The table that follows reports the electron affinity, band gap and ionisation energy of 13 films with (110) faces, each calculated with HSE06@PBE in GPAW. All structures had previously been relaxed with PBE, a different method from the one used for the properties.

```
crystal         crystal structure                    film  electron affinity (eV)  band gap (eV)  ionisation energy (eV)
HfGeTe4(110)               Cmc2_1                   7.7 Å                   4.098          0.983                    5.08
BaSrCl2F2(110)               Imma                   4.3 Å                   1.696          6.813                    8.51
LiInTe2(110)                I-42d                  11.5 Å                   3.730          2.356                    6.09
NbNO(110)                  I4_1md                   4.2 Å                   3.823          2.633                    6.46
CsRbGeF6(110)               F-43m                   9.5 Å                   1.914          8.107                   10.02
MgSnP2(110)                 I-42d                   4.2 Å                   3.905          2.231                    6.14
GeO2(110)                  rutile                   6.3 Å                   6.095          3.356                    9.45
Na2BrF(110)                P4/mmm                   5.6 Å                   1.926          6.170                    8.10
CdTe(110)             zinc blende                   4.7 Å                   3.247          2.610                    5.86
Cs2HgO2(110)               I4/mmm                   9.6 Å                   1.327          3.563                    4.89
AlN(110)              zinc blende                   9.3 Å                   2.779          3.837                    6.62
Si5S8O2(110)                    –  10 Å, O at the surface                   3.999          4.402                    8.40
MgO(110)                rock salt                   6.0 Å                   2.528          3.564                    6.09
```

In general, the band gap is larger where the ionisation energy is higher, although the trend is not strict. Compare MgSnP2(110) with Cs2HgO2(110). The ionisation energy is higher for MgSnP2(110) (6.14 eV against 4.89 eV), but the band gap of MgSnP2(110) is smaller (2.231 eV against 3.563 eV). Of all the entries, CsRbGeF6(110) reaches the largest band gap, 8.107 eV, whereas HfGeTe4(110) shows the smallest, 0.983 eV.